### Volume per atom and density for a set of crystals of two elements

The data set covers 10 crystals of two elements. For each of them it gives the volume per atom and density, calculated with PBE using the unnamed code.

| crystal | structure | volume per atom (Å³) | density (g/cm³) |
|---|---|---|---|
| Be2Au | P6/mmm | 11.6 | 10.28 |
| Nb2Te | P-6m2 | 21.0 | 8.26 |
| RuSn3 | Cu3Au type | 21.9 | 8.67 |
| RbSi6 | Im-3m | 22.5 | 2.68 |
| TiAl | P6_3/mmc | 23.9 | 2.60 |
| AgSb3 | Cu3Au type | 25.7 | 7.64 |
| KAs2 | Immm | 32.6 | 3.21 |
| WI6 | Fm-3m | 55.3 | 4.05 |
| Rb2Al | rutile | 61.0 | 1.80 |
| Cs4H | Pm-3m | 76.0 | 2.33 |

Of all entries, Cs4H has the largest volume per atom (76.0 Å³) and Be2Au the smallest (11.6 Å³). As a tendency, density drops as volume per atom grows. Entries with a larger volume per atom generally show a lower density.

One exception is WI6: its volume per atom is larger than that of TiAl (55.3 Å³ against 23.9 Å³), yet its density is higher, at 4.05 g/cm³ against 2.60 g/cm³. The higher density of WI6, despite a larger volume per atom than TiAl, comes from the mass of its atoms. On average they weigh 135 u, against 37 u for TiAl. In the comparison of AgSb3 with RbSi6, the tendency breaks down as well. The volume per atom is larger for AgSb3 (25.7 Å³) than for RbSi6 (22.5 Å³), but the density of AgSb3, 7.64 g/cm³, is higher than the 2.68 g/cm³ found for RbSi6. For AgSb3, the larger volume per atom is outweighed by heavier atoms: a mean atomic mass of 118 u against 36 u for RbSi6. This is why AgSb3 is the denser of the two.